For a first look at films that contain germanium, the table shows the band gap and electron affinity of 13 of them, as calculated with PBE in CP2K. Before these calculations, the crystal structures had been relaxed with a different method, PBEsol.

| crystal | crystal structure | film | band gap (eV) | electron affinity (eV) |
|---|---|---|---|---|
| ZrGeO4(100) | I-4m2 | 3.8 Å | 3.3 | 4.4 |
| SiGeO4(110) | I4_1md | 6.5 Å | 3.0 | 5.5 |
| HfGeO4(100) | Cmmm | 6.5 Å | 1.6 | 6.5 |
| SiGe4Sn(010) | Imm2 | 4.1 Å, H-capped | 1.4 | 3.3 |
| Si2GeSn(11-20) | R3m | 8.2 Å, H-capped | 1.3 | 3.3 |
| SiGe(010) | Imm2 | 7.9 Å, H-capped | 1.2 | 3.4 |
| Si3Ge(100) | C2/m | 19.0 Å, H-capped | 0.9 | 3.8 |
| GeSnO4(010) | Cmmm | 9.8 Å | 0.8 | 6.5 |
| GeSnTe2(010) | Cm | 4.3 Å | 0.5 | 4.0 |
| SiGe2C(11-20) | P3m1 | 3.5 Å | 0.4 | 4.5 |
| Ge3C(11-20) | P3m1 | 3.6 Å | 0.4 | 4.2 |
| Si2Ge5C(11-20) | P3m1 | 7.5 Å | 0.4 | 4.2 |
| Si2GeC(100) | Pmn2_1 | 10.1 Å | 0.3 | 4.7 |

In this table, the band gap and the electron affinity are not related in any clear way. The 4 crystals that contain oxygen have a mean band gap of 2.2 eV. For the others, the mean is 0.8 eV. The largest band gap belongs to ZrGeO4(100) (3.3 eV), and the smallest to Si2GeC(100) (0.3 eV).